For 7 films that contain selenium, the band gap and electron affinity were calculated with HSE06+D3(BJ) using VASP and are given below. The geometries were taken from an earlier relaxation with PBE.

| crystal | crystal structure | film | band gap (eV) | electron affinity (eV) |
|---|---|---|---|---|
| CdHgSeS(11-20) | P3m1 | 8.6 Å | 2.008 | 4.393 |
| HgSe(110) | zinc blende | 19.9 Å | 0.515 | 5.281 |
| ZnSe(10-10) | wurtzite | 7.0 Å | 2.853 | 3.490 |
| Cd2SeS(11-20) | P3m1 | 6.4 Å | 2.770 | 3.772 |
| Bi3SbTe5Se(010) | Cm | 8.6 Å | 1.463 | 4.008 |
| Zn2CdSe2S(010) | Cm | 4.1 Å | 3.293 | 3.235 |
| CdSe(10-10) | wurtzite | 7.6 Å | 2.192 | 4.083 |

Crystals with a larger electron affinity mostly have a smaller band gap. CdHgSeS(11-20) does not follow this tendency: its electron affinity is larger than that of Bi3SbTe5Se(010) (4.393 eV compared with 4.008 eV), yet its band gap is larger (2.008 eV compared with 1.463 eV). In this set, Zn2CdSe2S(010) has the smallest electron affinity, 3.235 eV, and HgSe(110) the largest, 5.281 eV.